This table summarises the effective hole mass and band gap of 12 crystals of three elements. The values are not measured but were calculated with mBJ in VASP. Relaxation of the crystal structures was carried out in advance with HSE06. It should be kept in mind that the mean atomic mass is determined by the formula, not by the calculations.

```
crystal                    hole mass (mₑ)  band gap (eV)  mean atomic mass (u)
Pb2TeSe (P4/mmm)                     0.12           0.64                 155.2
GePb3Te4 (R3m)                       0.41           1.08                 150.6
ScAuO2 (R-3m)                        0.49           2.43                  68.5
NbBiO4 (P2/c)                        0.91           2.79                  61.0
MgWN2 (P6_3/mmc)                     0.41           1.32                  59.0
Na3AsSe4 (I-43m)                     0.98           1.57                  57.5
SrWO4 (I4_1/a)                       3.19           5.52                  55.9
B2SbAs (P-4m2)                       0.26           0.98                  54.6
Ca6SeS5 (P-62m)                      0.64           3.47                  40.0
Zr3TiO8 (I-42m)                      1.95           4.38                  37.5
TiGeO3 (cubic perovskite)            0.51           2.65                  33.7
MgCN2 (R-3m)                         1.33           5.17                  16.1
```

In general, the effective hole mass increases with the band gap, although the correspondence is not strict. One departure concerns Ca6SeS5 and Na3AsSe4. With a band gap of 3.47 eV, Ca6SeS5 exceeds Na3AsSe4 (1.57 eV), while its effective hole mass, at 0.64 mₑ, is smaller than that of Na3AsSe4, at 0.98 mₑ. The mean effective hole mass is 1.41 mₑ among the 5 crystals that contain oxygen and 0.59 mₑ among those that do not. The effective hole mass is largest for SrWO4, at 3.19 mₑ, and smallest for Pb2TeSe, at 0.12 mₑ.